The band gap and effective hole mass in this table rest on calculations with PBE+D3 in CP2K 2026.2 and cover 7 crystals of two elements. Before these calculations, a relaxation with PBE+D3(BJ) fixed the crystal structures. The calculations do not produce the mean atomic mass. The formula alone determines it.

```
crystal  structure  band gap (eV)  hole mass (mₑ)  mean atomic mass (u)
GeP           C2/m          0.307             0.2                  51.8
GaSe         P-6m2          0.729             0.2                  74.3
Sb2Se3        Pnma          0.756             0.4                  96.1
SnS2     CdI2 type          1.139             0.7                  60.9
MgO      rock salt          4.772             0.9                  20.2
HgO           Pnma          1.093             1.3                 108.3
SiS2        P2_1/c          2.933             1.4                  30.7
```

The effective hole mass and the band gap mostly rise together: a larger effective hole mass usually comes with a larger band gap. Compared with SnS2, HgO has a larger effective hole mass (1.3 mₑ against 0.7 mₑ) and still a band gap that is smaller (1.093 eV against 1.139 eV).